We ran HSE06 calculations in VASP 6.6.1 for 16 crystals that contain nitrogen. The table shows the resulting band gaps. Before these calculations, all structures had been relaxed with PBEsol. Mean atomic masses were not calculated. They were taken from the formulas.

| crystal | mean atomic mass (u) | band gap (eV) |
|---|---|---|
| GdN (rock salt) | 85.6 | 0.0 |
| ScB3N4 (P-43m) | 16.7 | 4.2 |
| ScAl2InN4 (Pm) | 33.7 | 3.5 |
| LiFeNO4 (Pnma) | 20.1 | 3.7 |
| LaSc4InN6 (C2/m) | 43.1 | 1.9 |
| Ba2VBiN4 (P4mm) | 73.8 | 0.0 |
| HfN (rock salt) | 96.2 | 0.0 |
| Y2ScInN4 (C2/m) | 49.2 | 2.0 |
| GaBN2 (P3m1) | 27.1 | 4.8 |
| Si2GeN4 (Cc) | 26.4 | 4.9 |
| Sc3AlN4 (Pmmm) | 27.2 | 1.3 |
| YAlGaN3 (P3m1) | 37.9 | 2.9 |
| ZnSiN2 (Pna2_1) | 30.4 | 4.9 |
| Ga2AsN (P3m1) | 57.1 | 0.0 |
| Rb2Ti2Au2PN3 (Fmm2) | 73.4 | 1.3 |
| YAl5N6 (P2/m) | 25.7 | 3.1 |

Crystals with a larger band gap mostly have a lower mean atomic mass. Compare ZnSiN2 (band gap 4.9 eV, mean atomic mass 30.4 u) with YAl5N6 (band gap 3.1 eV, mean atomic mass 25.7 u). Here the crystal with the larger band gap has the higher mean atomic mass.